Calculated values of band gaps for 12 crystals that contain oxygen follow. Method: vdW-DF2. Program: SIESTA 5.4.2. The structures used here were first relaxed with PBEsol. Unlike the other columns, the mean atomic mass follows directly from the formula.

| crystal | structure | band gap (eV) | mean atomic mass (u) |
|---|---|---|---|
| Mg5ZnO6 | C2/m | 3.9 | 24 |
| SrHf2PbO6 | I-42m | 3.6 | 75 |
| CaCdS2O8 | Amm2 | 3.5 | 29 |
| Y2HfTiO7 | Imma | 3.0 | 47 |
| MgGeO3 | C2/c | 2.5 | 29 |
| Sc2ZrPbO6 | R32 | 2.4 | 48 |
| PbTiO3 | P4mm | 1.8 | 61 |
| ZnCd2HgO4 | P3m1 | 0.0 | 69 |
| Ti2AlGaO6 | R3 | 0.0 | 29 |
| In2NiSnO6 | P-6m2 | 0.0 | 50 |
| MgCoO2 | R-3m | 0.0 | 29 |
| Sr2TiNbO6 | I4/m | 0.0 | 41 |

In this set, the mean atomic mass is no guide to the band gap.